Crystals that contain indium, calculated mean nearest-neighbour distance, effective hole mass and density

The following values of mean nearest-neighbour distance, effective hole mass and density were calculated for 9 crystals that contain indium with PBEsol, using VASP 6.6.1.

```
crystal       structure  mean nearest-neighbour distance (Å)  hole mass (mₑ)  density (g/cm³)
Al10GaInN12        C2/m                                1.998             0.7              4.9
Sc3In2N5         I4/mmm                                2.238             0.5              6.1
ScAlInN3           Imm2                                2.125             0.5              5.9
Sc4AlInN6          C2/m                                2.162             0.5              5.1
Y2Sc2GaIn2N7       Imm2                                2.254             0.5              6.4
Y2InN3           I4/mmm                                2.359             0.4              6.7
AlGa2In3P6           Pm                                2.402             0.2              4.3
Al4InSb4P           I-4                                2.546             0.2              4.4
ZnIn2Te3Se           Cm                                2.592             0.2              5.7
```

Of the crystals listed, ZnIn2Te3Se has the largest mean nearest-neighbour distance (2.592 Å) and Al10GaInN12 the smallest mean nearest-neighbour distance (1.998 Å). Crystals with a larger effective hole mass tend to have a smaller mean nearest-neighbour distance.